Calculated maximum atomic spin moment, density and lattice parameter a of crystals of the CdI2 type

Shown below are 14 crystals of the CdI2 type with their maximum atomic spin moment, density and lattice parameter a. All values were calculated with rev-vdW-DF2 using VASP 6.6.1.

```json
[
  {"crystal": "MnCl2", "max. spin moment of an atom (μB)": 4.4, "density (g/cm³)": 3.12, "a (Å)": 3.6605},
  {"crystal": "CrBr2", "max. spin moment of an atom (μB)": 3.7, "density (g/cm³)": 4.66, "a (Å)": 3.7868},
  {"crystal": "FeCl2", "max. spin moment of an atom (μB)": 3.5, "density (g/cm³)": 3.46, "a (Å)": 3.4720},
  {"crystal": "FeBr2", "max. spin moment of an atom (μB)": 3.5, "density (g/cm³)": 4.93, "a (Å)": 3.6738},
  {"crystal": "FeI2", "max. spin moment of an atom (μB)": 3.4, "density (g/cm³)": 5.64, "a (Å)": 3.9612},
  {"crystal": "CoBr2", "max. spin moment of an atom (μB)": 2.4, "density (g/cm³)": 5.11, "a (Å)": 3.6807},
  {"crystal": "CrS2", "max. spin moment of an atom (μB)": 2.3, "density (g/cm³)": 3.84, "a (Å)": 3.3095},
  {"crystal": "NiCl2", "max. spin moment of an atom (μB)": 1.4, "density (g/cm³)": 3.70, "a (Å)": 3.4525},
  {"crystal": "NiBr2", "max. spin moment of an atom (μB)": 1.3, "density (g/cm³)": 5.22, "a (Å)": 3.6500},
  {"crystal": "NiI2", "max. spin moment of an atom (μB)": 1.2, "density (g/cm³)": 6.00, "a (Å)": 3.9188},
  {"crystal": "CoI2", "max. spin moment of an atom (μB)": 0.9, "density (g/cm³)": 6.48, "a (Å)": 3.8480},
  {"crystal": "VTe2", "max. spin moment of an atom (μB)": 0.8, "density (g/cm³)": 6.85, "a (Å)": 3.6168},
  {"crystal": "CoO2", "max. spin moment of an atom (μB)": 0.5, "density (g/cm³)": 5.30, "a (Å)": 2.8057},
  {"crystal": "CuBr2", "max. spin moment of an atom (μB)": 0.4, "density (g/cm³)": 5.32, "a (Å)": 3.6990}
]
```

On the whole, the crystals whose density is higher are those whose maximum atomic spin moment is smaller. FeBr2 and NiCl2 go against this tendency. The density of FeBr2 is higher (4.93 g/cm³ against 3.70 g/cm³), while its maximum atomic spin moment is larger: 3.5 μB against 1.4 μB.

The maximum atomic spin moment ranges from 0.4 μB for CuBr2 to 4.4 μB for MnCl2. A mean maximum atomic spin moment of 3.5 μB is found for the 3 crystals that contain iron, against 1.8 μB for all other entries.